**Computed layer spacing, interlayer binding energy and mean nearest-neighbour distance of sheets that contain tellurium**

Here you will find calculated values of the layer spacing, interlayer binding energy and mean nearest-neighbour distance for 8 sheets that contain tellurium. The calculations were done with PBE+D3(BJ) in GPAW 26.7.0.

```
crystal                      form  layer spacing (Å)  binding energy of the two layers (J/m²)  mean nearest-neighbour distance (Å)
InTe         parallel, Te over Te             9.6371                                    0.176                                2.815
Ga2TeSe      parallel, Te over Se             8.8607                                    0.192                                2.518
In2Te3       parallel, Te over Te            10.8002                                    0.242                                2.923
ScSbTeSe2    parallel, Te over Se            10.3930                                    0.267                                2.799
MoTe2        parallel, Te over Te             7.6307                                    0.350                                2.712
ScInTe2S   turned 180°, S over In             9.6126                                    0.353                                2.750
VTeSe      turned 180°, Se over V             6.4355                                    0.582                                2.552
TaTeS       turned 180°, S over S             6.3345                                    0.622                                2.577
```

As a general tendency, the mean nearest-neighbour distance is larger where the layer spacing is larger. Not every pair follows the trend. Ga2TeSe, whose layer spacing is larger than that of TaTeS (8.8607 Å versus 6.3345 Å), has a mean nearest-neighbour distance of 2.518 Å, which is smaller than the 2.577 Å found for TaTeS.